What follows is a table of 10 point defects in crystals that contain platinum. The outward shift of the neighbours, maximum shift of a host atom and density of states near the Fermi level in it were calculated at the PBEsol level with the unnamed plane-wave code.

| crystal | crystal structure | defect | mean outward shift of neighbours (Å) | max. shift of a host atom (Å) | DOS within 0.4 eV of the Fermi level (states/eV per atom) |
|---|---|---|---|---|---|
| Ni2Pt2SiGe3 | Pm | Ge-on-Ni antisite (next to 4 Ge, 4 Pt and 2 Si), cell of 32 atoms | 0.098 | 0.3 | 0.4 |
| MgNbPt2 | P4/mmm | Nb-on-Mg antisite, cell of 32 atoms | -0.006 | 0.0 | 0.6 |
| ThPt2Si2 | P4/nmm | Th-on-Pt antisite (4-fold site), cell of 30 atoms | 0.295 | 0.3 | 0.4 |
| Pt8Si5Ge3 | Cm | Pt-on-Ge antisite (site 2 of 3), cell of 32 atoms | 0.030 | 0.3 | 0.3 |
| Pt5Rh3 | I4/mmm | Rh vacancy (next to 10 Pt and 2 Rh), −0.5% biaxial strain in the (001) plane, cell of 31 atoms | -0.040 | 0.1 | 1.5 |
| CoNiPt2Si4 | Pm | Si vacancy (site 2 of 4), cell of 31 atoms | 0.011 | 0.1 | 0.3 |
| Pt2Si3Sn2C3 | P3m1 | C vacancy (next to 1 Si), cell of 39 atoms | 0.117 | 0.1 | 0.2 |
| ZnAgPt2 | Pmmm | Pt-on-Zn antisite, +1% biaxial strain in the (100) plane, cell of 32 atoms | 0.015 | 0.0 | 0.4 |
| Pd5PtSi3 | Amm2 | Pd-on-Si antisite (next to 8 Pd and 1 Pt), cell of 36 atoms | 0.132 | 0.2 | 0.3 |
| Pt2W | Immm | W vacancy, cell of 26 atoms | -0.004 | 0.1 | 0.6 |

In this set, the Th-on-Pt antisite in ThPt2Si2 has the largest outward shift of the neighbours, 0.295 Å, and the Rh vacancy in Pt5Rh3 the smallest, -0.040 Å. As a rough rule, crystals with a higher density of states near the Fermi level here tend to have a smaller outward shift of the neighbours, though not in every case. The Ge-on-Ni antisite in Ni2Pt2SiGe3 and the Si vacancy in CoNiPt2Si4 go against the trend. The density of states near the Fermi level is higher for the Ge-on-Ni antisite in Ni2Pt2SiGe3 (0.4 states/eV per atom versus 0.3 states/eV per atom), but the outward shift of the neighbours of the Ge-on-Ni antisite in Ni2Pt2SiGe3 (0.098 Å) is larger than that of the Si vacancy in CoNiPt2Si4 (0.011 Å). Splitting the table helps here: 6 crystals contain silicon, with a mean outward shift of the neighbours of 0.114 Å, while the others average -0.009 Å.